Crystals that contain tellurium: formation energy and mean nearest-neighbour distance

For 16 crystals that contain tellurium, formation energy and mean nearest-neighbour distance were calculated with PBE+D3(BJ) in VASP and are tabulated below.

```json
[
  {"crystal": "Bi8Te9", "structure": "R-3m", "formation energy (eV/atom)": -0.21, "mean nearest-neighbour distance (Å)": 3.1016},
  {"crystal": "CdTe", "structure": "NiAs type", "formation energy (eV/atom)": -0.24, "mean nearest-neighbour distance (Å)": 3.0252},
  {"crystal": "Zr2Te3Se", "structure": "P-3m1", "formation energy (eV/atom)": -0.87, "mean nearest-neighbour distance (Å)": 2.8340},
  {"crystal": "ZrHfTa2Te8", "structure": "P2/m", "formation energy (eV/atom)": -0.56, "mean nearest-neighbour distance (Å)": 2.8292},
  {"crystal": "Bi2As2Te3Se3", "structure": "Pm", "formation energy (eV/atom)": -0.15, "mean nearest-neighbour distance (Å)": 2.8071},
  {"crystal": "GaIn3Te4", "structure": "P3m1", "formation energy (eV/atom)": -0.26, "mean nearest-neighbour distance (Å)": 2.7608},
  {"crystal": "BiSb2AsTe4S2", "structure": "Cm", "formation energy (eV/atom)": -0.16, "mean nearest-neighbour distance (Å)": 2.7423},
  {"crystal": "GaInTe2", "structure": "P-6m2", "formation energy (eV/atom)": -0.27, "mean nearest-neighbour distance (Å)": 2.6944},
  {"crystal": "CdGe2SnTe2", "structure": "R3m", "formation energy (eV/atom)": 0.00, "mean nearest-neighbour distance (Å)": 2.6902},
  {"crystal": "GaTlTeSe", "structure": "P3m1", "formation energy (eV/atom)": -0.20, "mean nearest-neighbour distance (Å)": 2.6707},
  {"crystal": "Pt3Te5Se", "structure": "R3", "formation energy (eV/atom)": -0.39, "mean nearest-neighbour distance (Å)": 2.6473},
  {"crystal": "Sn4TeS7", "structure": "P3m1", "formation energy (eV/atom)": -0.45, "mean nearest-neighbour distance (Å)": 2.6202},
  {"crystal": "Hf2TeSeS2", "structure": "Pm", "formation energy (eV/atom)": -1.19, "mean nearest-neighbour distance (Å)": 2.6055},
  {"crystal": "Mo2TeSe", "structure": "P3m1", "formation energy (eV/atom)": 0.08, "mean nearest-neighbour distance (Å)": 2.5942},
  {"crystal": "VW3Te2Se6", "structure": "Pmm2", "formation energy (eV/atom)": -0.45, "mean nearest-neighbour distance (Å)": 2.5454},
  {"crystal": "P2Te2O", "structure": "P4/nmm", "formation energy (eV/atom)": 0.03, "mean nearest-neighbour distance (Å)": 2.3832}
]
```

The formation energy ranges from −1.19 eV/atom for Hf2TeSeS2 to 0.08 eV/atom for Mo2TeSe. Formation energy and mean nearest-neighbour distance show no clear relation in this table. A mean formation energy of −0.60 eV/atom holds for the 3 crystals that contain sulfur, compared with −0.27 eV/atom for the others.